## Calculated formation energy and mean nearest-neighbour distance of crystals of space group P3m1

We calculate the formation energy and mean nearest-neighbour distance of 10 crystals of space group P3m1. We use PBE and run the calculations in Quantum ESPRESSO 7.5. The table below shows the results. The column of mean atomic mass needs no calculation. The formula determines it.

| crystal | mean atomic mass (u) | formation energy (eV/atom) | mean nearest-neighbour distance (Å) |
|---|---|---|---|
| Cu2AgRu | 84.0 | 0.282 | 2.612 |
| AlIn3N4 | 53.4 | -0.194 | 2.068 |
| Al3Ga3SbAs5 | 65.5 | -0.338 | 2.507 |
| Ga2AsP | 61.3 | -0.368 | 2.414 |
| NaCu4SO3 | 39.7 | -0.413 | 2.031 |
| Zn5HgTe4Se2 | 99.7 | -0.438 | 2.605 |
| Al5InP3N3 | 32.1 | -0.489 | 2.093 |
| Ti3Al2Mo3C4 | 44.5 | -0.518 | 2.223 |
| ZrTa2NbN4 | 75.3 | -0.864 | 2.013 |
| ScAl2GaN4 | 28.1 | -1.161 | 1.942 |

Crystals with a higher mean atomic mass mostly have a larger mean nearest-neighbour distance as well. An exception is ZrTa2NbN4 against Ti3Al2Mo3C4. Its mean atomic mass is higher (75.3 u against 44.5 u), yet its mean nearest-neighbour distance is smaller (2.013 Å against 2.223 Å). At the top of the mean nearest-neighbour distance scale stands Cu2AgRu, with 2.612 Å. At the bottom stands ScAl2GaN4, with 1.942 Å. We cannot tell from these calculations whether all the crystals can be made. Some of them are so far only on paper.